### Computed minimum optical phonon frequency and mean nearest-neighbour distance, crystals that contain magnesium

Here we list 13 crystals that contain magnesium together with their minimum optical phonon frequency and mean nearest-neighbour distance. The values are results of r2SCAN calculations that we run in VASP.

```json
[
  {"crystal": "MgSn2Se2S", "structure": "P-3m1", "min. optical phonon at Γ (cm⁻¹)": 34.24, "mean nearest-neighbour distance (Å)": 2.842},
  {"crystal": "MgTe", "structure": "NiAs type", "min. optical phonon at Γ (cm⁻¹)": 93.31, "mean nearest-neighbour distance (Å)": 2.972},
  {"crystal": "CaMg2Bi2", "structure": "P-3m1", "min. optical phonon at Γ (cm⁻¹)": 58.64, "mean nearest-neighbour distance (Å)": 2.996},
  {"crystal": "MgScGaC2", "structure": "P-4m2", "min. optical phonon at Γ (cm⁻¹)": -97.85, "mean nearest-neighbour distance (Å)": 2.254},
  {"crystal": "MgPd3", "structure": "Cu3Au type", "min. optical phonon at Γ (cm⁻¹)": 133.62, "mean nearest-neighbour distance (Å)": 2.781},
  {"crystal": "Mg2SiO4", "structure": "P-3m1", "min. optical phonon at Γ (cm⁻¹)": 155.37, "mean nearest-neighbour distance (Å)": 1.767},
  {"crystal": "KMgBi", "structure": "P4/nmm", "min. optical phonon at Γ (cm⁻¹)": 57.69, "mean nearest-neighbour distance (Å)": 3.217},
  {"crystal": "Mg2ZrO4", "structure": "spinel", "min. optical phonon at Γ (cm⁻¹)": 163.33, "mean nearest-neighbour distance (Å)": 2.012},
  {"crystal": "Mg2Ni", "structure": "antifluorite", "min. optical phonon at Γ (cm⁻¹)": 211.22, "mean nearest-neighbour distance (Å)": 2.633},
  {"crystal": "MgHfO3", "structure": "cubic perovskite", "min. optical phonon at Γ (cm⁻¹)": -262.21, "mean nearest-neighbour distance (Å)": 2.186},
  {"crystal": "MgPb2Se2S", "structure": "P-3m1", "min. optical phonon at Γ (cm⁻¹)": 45.78, "mean nearest-neighbour distance (Å)": 2.882},
  {"crystal": "MgNbC2", "structure": "P4/mmm", "min. optical phonon at Γ (cm⁻¹)": -129.35, "mean nearest-neighbour distance (Å)": 2.223},
  {"crystal": "MgIn2", "structure": "I4/mmm", "min. optical phonon at Γ (cm⁻¹)": 47.78, "mean nearest-neighbour distance (Å)": 3.156}
]
```

Sorting by minimum optical phonon frequency does not bring the mean nearest-neighbour distance values into any clear order. We list imaginary phonon frequencies as negative numbers here. Any negative entry shows that the structure is unstable in this form.